Crystals of space group R3m and their calculated mean nearest-neighbour distance, elastic constant C13, bulk modulus and maximum zone-centre phonon frequency without LO shift

Listed here are 17 crystals of space group R3m together with their mean nearest-neighbour distance, elastic constant C13, bulk modulus and maximum zone-centre phonon frequency without LO shift, which were computed with PET-OMat-S using UPET.

```
crystal       mean nearest-neighbour distance (Å)  C13 (GPa)  bulk modulus (GPa)  max. phonon at Γ, no LO shift (cm⁻¹)
Si7GeC8                                      1.90       50.4               203.0                                 903.1
YSc3AlN5                                     2.24       83.0               191.0                                 647.2
Ti3TaCo8                                     2.48      109.5               186.4                                 362.5
ZrHfAl4C5                                    2.09       80.2               183.9                                 777.3
ZrHfN2                                       2.12      118.9               179.6                                 508.4
Ni2Cu4Pt                                     2.52      108.8               174.6                                 278.5
CoPtRu2Si8                                   2.39      145.1               161.4                                 361.2
TiAl3Ni3Mo                                   2.49       86.7               151.1                                 328.1
ScAl2In2N5                                   1.99       79.2               144.4                                 769.8
Cu5Se2S3                                     2.27       65.8                78.9                                 300.4
Si7Ge2Sn                                     2.41       32.0                72.8                                 462.7
Ga7As3P4                                     2.41       29.9                67.1                                 360.8
In3Au2Sb                                     2.90       43.9                52.7                                 115.5
Li4In2CoAg                                   2.68       23.7                48.1                                 369.8
Si3Sn5                                       2.63       22.1                45.9                                 326.2
MgCd4Se5                                     2.66       29.9                44.7                                 286.0
Al2Ga3Bi2Sb3                                 2.71       18.6                40.1                                 303.8
```

There is a general tendency for the elastic constant C13 to be higher in crystals whose bulk modulus is higher. The tendency does not hold for every pair. Si7GeC8 has the higher bulk modulus (203.0 GPa against 161.4 GPa for CoPtRu2Si8), yet its elastic constant C13 of 50.4 GPa is lower than that of CoPtRu2Si8, at 145.1 GPa. At one end of the range stands CoPtRu2Si8, whose elastic constant C13 of 145.1 GPa is the highest in the table, and at the other end Al2Ga3Bi2Sb3, with 18.6 GPa.